**Volume per atom, maximum zone-centre phonon frequency without LO shift and minimum optical phonon frequency of crystals of three elements**

The values in the table are computed ones: the volume per atom, maximum zone-centre phonon frequency without LO shift and minimum optical phonon frequency of 19 crystals of three elements, from PET-OMat-S runs in UPET 0.3.1. We list the mean atomic mass as well, but it is fixed by the formula and not computed in these runs.

| crystal | structure | volume per atom (Å³) | max. phonon at Γ, no LO shift (cm⁻¹) | mean atomic mass (u) | min. optical phonon at Γ (cm⁻¹) |
|---|---|---|---|---|---|
| InPdSn | Amm2 | 22.04 | 137.01 | 113.3 | 66.29 |
| AuPdGe2 | Pmn2_1 | 18.03 | 196.05 | 112.2 | 40.92 |
| BaCrSb2 | I4/mmm | 31.19 | 200.54 | 108.2 | -102.40 |
| LaInGe | P-6m2 | 26.71 | 200.92 | 108.8 | -56.71 |
| Cu2AuSn | P3m1 | 17.20 | 210.81 | 110.7 | 40.25 |
| CoCu4Ag | Cm | 12.69 | 238.26 | 70.2 | 112.57 |
| ScZnNi | Cmcm | 15.59 | 238.65 | 56.3 | 110.50 |
| Sc2AlSb3 | P-6m2 | 25.47 | 250.89 | 80.4 | 51.43 |
| GaCuRe2 | P4/mmm | 13.88 | 252.42 | 126.4 | 93.36 |
| MnCo2Ni2 | R-3m | 10.84 | 273.35 | 58.0 | 92.55 |
| TiRu4Mo3 | Cmmm | 14.77 | 277.52 | 92.5 | 92.12 |
| Ta6AlPt | P-4m2 | 17.51 | 288.94 | 163.5 | 53.62 |
| CuPbP2 | I-42d | 22.84 | 316.60 | 83.2 | 62.56 |
| Mn4Al5Ni | P4/mmm | 13.01 | 333.93 | 41.3 | 88.30 |
| ZrNbSi4 | F222 | 15.65 | 392.13 | 49.4 | 169.47 |
| Si2GeSn | R3m | 24.73 | 421.76 | 61.9 | 66.58 |
| La2NiSi6 | Amm2 | 19.59 | 442.84 | 56.1 | -153.53 |
| Mg2GeO4 | spinel | 10.38 | 716.91 | 26.5 | 196.56 |
| CrCoB8 | C2/m | 7.42 | 921.96 | 19.7 | 206.28 |

If you compare two crystals from the table, the one with the higher mean atomic mass usually has the lower maximum zone-centre phonon frequency without LO shift. Compare Ta6AlPt with BaCrSb2. Although Ta6AlPt has a higher mean atomic mass (163.5 u versus 108.2 u), its maximum zone-centre phonon frequency without LO shift is higher (288.94 cm⁻¹ versus 200.54 cm⁻¹). CuPbP2 and ScZnNi do not follow the tendency either. With 83.2 u for CuPbP2 and 56.3 u for ScZnNi, the mean atomic mass is higher for CuPbP2, while the maximum zone-centre phonon frequency without LO shift is higher for CuPbP2, at 316.60 cm⁻¹ against 238.65 cm⁻¹. If we split the table into the 3 crystals that contain cobalt and the rest, the mean maximum zone-centre phonon frequency without LO shift comes out at 477.86 cm⁻¹ and 304.87 cm⁻¹ respectively. Sorted from the highest maximum zone-centre phonon frequency without LO shift to the lowest maximum zone-centre phonon frequency without LO shift, the list starts with CrCoB8 at 921.96 cm⁻¹ and ends with InPdSn at 137.01 cm⁻¹. The table lists negative numbers for imaginary phonon frequencies, following the usual convention. A structure with such a frequency is not stable in this form.